The formation energy and density of some crystals that contain nitrogen

For 9 crystals that contain nitrogen, we worked out the formation energy and density. The method was PBE+D3(BJ), and the program was the unnamed code. The table shows the values.

| crystal | formation energy (eV/atom) | density (g/cm³) |
|---|---|---|
| InB3N4 (Imm2) | -0.07 | 3.7 |
| InB3P2N2 (Pmm2) | 0.25 | 3.6 |
| Al4B4As3PN4 (P-6m2) | -0.24 | 3.3 |
| ZnSnN2 (P-6m2) | 0.74 | 5.9 |
| GaAlN2 (P-4m2) | -0.99 | 4.7 |
| AlIn3N4 (Imm2) | 0.09 | 6.3 |
| Al2B2PN3 (Imm2) | -0.65 | 2.7 |
| B7SbN8 (P-6m2) | 0.35 | 3.0 |
| YGaN2 (P-4m2) | -0.85 | 5.3 |

ZnSnN2 has the highest formation energy in the table, at 0.74 eV/atom. GaAlN2 has the lowest formation energy, at -0.99 eV/atom. The formation energy does not tell us much about the density in this table. There is no clear pattern. 4 crystals in the table contain aluminium. Their mean formation energy is -0.45 eV/atom. The other crystals have a mean formation energy of 0.08 eV/atom.